The table below collects the maximum zone-centre phonon frequency without LO shift and volume per atom for 10 crystals of two elements. Every value comes from an LDA calculation carried out in VASP. With LDA, calculated volumes are usually a little smaller than the measured values, so the densities come out slightly high.

| crystal | structure | max. phonon at Γ, no LO shift (cm⁻¹) | volume per atom (Å³) |
|---|---|---|---|
| TiAl3 | I4/mmm | 354.0 | 15.2 |
| Cu2O3 | Pn-3m | 612.6 | 9.6 |
| K2Se3 | Cmc2_1 | 234.4 | 27.3 |
| PtSb2 | Pa-3 | 198.4 | 22.2 |
| Ni3Au | Cu3Au type | 265.4 | 11.7 |
| TaN | rock salt | 419.7 | 10.4 |
| CdTe | rock salt | 91.1 | 26.3 |
| SiO2 | C222_1 | 1254.8 | 14.7 |
| LaGe3 | Cu3Au type | 189.8 | 20.6 |
| SrF2 | fluorite | 303.1 | 15.2 |

Of all entries, SiO2 has the highest maximum zone-centre phonon frequency without LO shift, at 1254.8 cm⁻¹, while CdTe has the lowest maximum zone-centre phonon frequency without LO shift, at 91.1 cm⁻¹. In general, the volume per atom runs against the maximum zone-centre phonon frequency without LO shift: where the maximum zone-centre phonon frequency without LO shift is higher, the volume per atom is usually smaller. One departure from this trend is TiAl3: its maximum zone-centre phonon frequency without LO shift of 354.0 cm⁻¹ is higher than that of Ni3Au (265.4 cm⁻¹), yet its volume per atom, 15.2 Å³, is larger than the 11.7 Å³ of Ni3Au.